UPET 0.3.1 calculations at the PET-OMat-S level gave the density, volume per atom and shear modulus of 11 crystals of space group P-4m2 shown in the table. The mean atomic mass given in the table is obtained from the formula, not from the calculations.

| crystal | density (g/cm³) | volume per atom (Å³) | shear modulus (GPa) | mean atomic mass (u) |
|---|---|---|---|---|
| MgMnSe2 | 3.749 | 26.26 | 13.2 | 59.30 |
| Li2MnCoP2 | 3.909 | 13.43 | 46.0 | 31.62 |
| Y2AlInN4 | 5.118 | 15.23 | 45.3 | 46.96 |
| GaAgSe2 | 5.402 | 25.78 | 18.0 | 83.88 |
| Mg2Cu2SnSb | 5.727 | 20.11 | 32.7 | 69.36 |
| Zn3CdO4 | 5.758 | 13.43 | 32.9 | 46.57 |
| ScIn5N6 | 6.137 | 15.85 | 52.2 | 58.59 |
| Hg2TeS | 7.328 | 31.77 | 13.2 | 140.21 |
| ZrHfPd2Sn2 | 9.233 | 21.58 | 55.0 | 120.00 |
| AlFeNi3Pd3 | 9.239 | 12.99 | 63.1 | 72.27 |
| FeNi3PtRu3 | 11.967 | 12.67 | 110.8 | 91.28 |

Crystals with a higher shear modulus mostly have a smaller volume per atom. This does not hold for ZrHfPd2Sn2 and Zn3CdO4: ZrHfPd2Sn2 has the higher shear modulus of the two, 55.0 GPa compared with 32.9 GPa, while its volume per atom of 21.58 Å³ is larger than the 13.43 Å³ of Zn3CdO4.